For 16 point defects in crystals that contain silicon we have calculated the maximum atomic spin moment and gap between filled and empty levels with mBJ, using VASP 6.6.1, and the results are collected in the following table. The structures used here are not relaxed with the present method but had been relaxed earlier with r2SCAN.

```
crystal	crystal structure	defect	max. spin moment of an atom (μB)	gap between filled and empty levels (eV)
SiO2	P3_221	F-doped, cell of 27 atoms	0.34	5.95
Si2GeSnO8	P1	B-doped, cell of 24 atoms	0.76	3.15
Si3Ge3N8	Pm	C-doped, cell of 28 atoms	0.44	2.76
SiGe5N8	Pm	Ge vacancy (site 1 of 5), cell of 27 atoms	0.62	2.10
Zn4Si3GeN8	P1	C-doped, cell of 32 atoms	0.36	1.96
SiGeN2O	Cc	N vacancy (next to 2 Ge and 1 Si), cell of 29 atoms	0.35	1.72
Si5GeN8	Cc	Ga-doped, cell of 28 atoms	0.55	0.29
HfSiO4	I4_1/amd	25% Al	0.22	0.14
FeSi	P2_13	12.5% Mn	2.36	0.00
Si7Sn	I-42m	Co-doped, cell of 32 atoms	1.07	0.00
SiC	zinc blende	B-doped, cell of 54 atoms	0.21	0.00
Hf2SiSnO8	I-4m2	V-doped, cell of 24 atoms	1.08	0.00
Mg4SiSnO8	F-43m	12.5% P	0.48	0.00
Zr3SiO8	Cmmm	Bi-doped, cell of 24 atoms	0.14	0.00
Si3GeO8	Cmmm	Si vacancy (site 1 of 2), cell of 23 atoms	0.69	0.00
CrSi2	P6_222	Re-doped, cell of 27 atoms	0.34	0.00
```

The largest maximum atomic spin moment in the table belongs to FeSi with 12.5% Mn (2.36 μB), the smallest to Bi-doped Zr3SiO8 (0.14 μB). For the crystals at hand, the gap between filled and empty levels does not follow the maximum atomic spin moment in any recognisable way.